The effective electron mass and effective hole mass of the 8 crystals of space group P4/mmm in the following table are calculated values, obtained with r2SCAN as implemented in VASP. The geometries were taken from an earlier relaxation with PBEsol. The mean atomic mass listed in the table is not a result of the calculations but follows directly from the chemical formula. Calculations of this kind do not show whether all of these crystals can actually be made, and some of them exist only on paper.

```
crystal     electron mass (mₑ)  hole mass (mₑ)  mean atomic mass (u)
RbPbI2Br                  0.17            0.14                125.27
SrPbO2                    0.13            0.12                 81.70
LiInTl2Cl6                0.60            1.17                 74.32
Ba2ZrPbO6                 0.22            0.63                 66.91
BaSr2Sn3O9                0.22            1.47                 54.18
Sr2TiPbO6                 0.31            1.28                 52.63
NaAgCl2                   0.32            0.69                 50.44
MgCdF4                    0.47            2.04                 35.45
```

Of all the crystals in the table, LiInTl2Cl6 shows the largest effective electron mass (0.60 mₑ) and SrPbO2 the smallest (0.13 mₑ). There is a general tendency for the effective electron mass to be larger in crystals whose effective hole mass is larger.

The tendency does not hold for every pair. BaSr2Sn3O9 has the larger effective hole mass (1.47 mₑ against 0.69 mₑ for NaAgCl2), yet its effective electron mass of 0.22 mₑ is smaller than that of NaAgCl2, at 0.32 mₑ. For the 4 crystals that contain lead, the mean effective electron mass comes to 0.21 mₑ, and for the others to 0.40 mₑ.